All values in the table are calculated. They cover the density of states near the Fermi level and change in volume per atom of 15 point defects in crystals that contain titanium and come from r2SCAN runs in the unnamed code.

```
crystal	crystal structure	defect	DOS within 0.4 eV of the Fermi level (states/eV per atom)	change in volume (%)
Ti3CN2	P-3m1	5.56% B	0.334	0.61
ZrTiF6	Fm-3m	Sc-doped, cell of 32 atoms	0.295	-2.57
TiPt8	I4/mmm	4.17% Au	0.798	0.53
TiTa3C4	Pm-3m	B-doped, cell of 32 atoms	0.287	0.57
Ti2Rh	I4/mmm	V-doped, cell of 27 atoms	0.552	-0.80
TiIrO4	Cmmm	Al-doped, cell of 24 atoms	0.343	-2.28
Ti2SnC	P6_3/mmc	25% B, +1.6% biaxial strain in the (0001) plane	0.428	0.68
TiV3Al2C2	P3m1	Ga-doped, cell of 32 atoms	0.489	-0.07
TiS	NiAs type	4.17% Se	0.615	0.67
TiAl5Ru6	Cmmm	Cd-doped, cell of 36 atoms	0.739	1.28
Ti	hcp	Rh-doped, cell of 36 atoms	1.176	-0.95
HfTi4N5	R-3m	O-doped, cell of 40 atoms	0.393	0.17
TiTa3C3	R3m	Nb-doped, cell of 28 atoms	0.383	0.10
Ti3Au	Pm-3n	Cd-doped, cell of 64 atoms	0.977	0.41
Ti2GaN	P6_3/mmc	Ge-doped, cell of 32 atoms	0.419	-0.27
```

In this table there is no clear relation between density of states near the Fermi level and change in volume per atom. The density of states near the Fermi level ranges from 0.287 states/eV per atom for B-doped TiTa3C4 to 1.176 states/eV per atom for Rh-doped Ti.